Effective hole mass and band gap for a set of crystals of four elements

This data set holds 7 crystals of four elements with their effective hole mass and band gap, all calculated with SCAN using VASP. All crystal structures came from an earlier relaxation with r2SCAN.

| crystal | structure | hole mass (mₑ) | band gap (eV) |
|---|---|---|---|
| Y2TaNbO8 | P2 | 1.82 | 4.025 |
| LaHfNO2 | I2_12_12_1 | 1.16 | 2.843 |
| LaLu2YO6 | P4/mmm | 0.85 | 1.502 |
| ScAl4InN6 | C2/m | 0.49 | 2.916 |
| SiGe4SnC6 | Cm | 0.38 | 1.527 |
| Cd4TeSe2S | P1 | 0.26 | 0.917 |
| ZnCd3Te3Se | R3m | 0.20 | 0.677 |

The largest effective hole mass in the table belonged to Y2TaNbO8 (1.82 mₑ), the smallest to ZnCd3Te3Se (0.20 mₑ). A larger effective hole mass tended to go with a larger band gap in this table. An example that did not follow was LaHfNO2 against ScAl4InN6. The effective hole mass was 1.16 mₑ for LaHfNO2 and 0.49 mₑ for ScAl4InN6, yet the band gap of LaHfNO2 (2.843 eV) was smaller than that of ScAl4InN6 (2.916 eV). The 3 crystals that contain oxygen averaged 1.28 mₑ in effective hole mass, while all other crystals averaged 0.33 mₑ.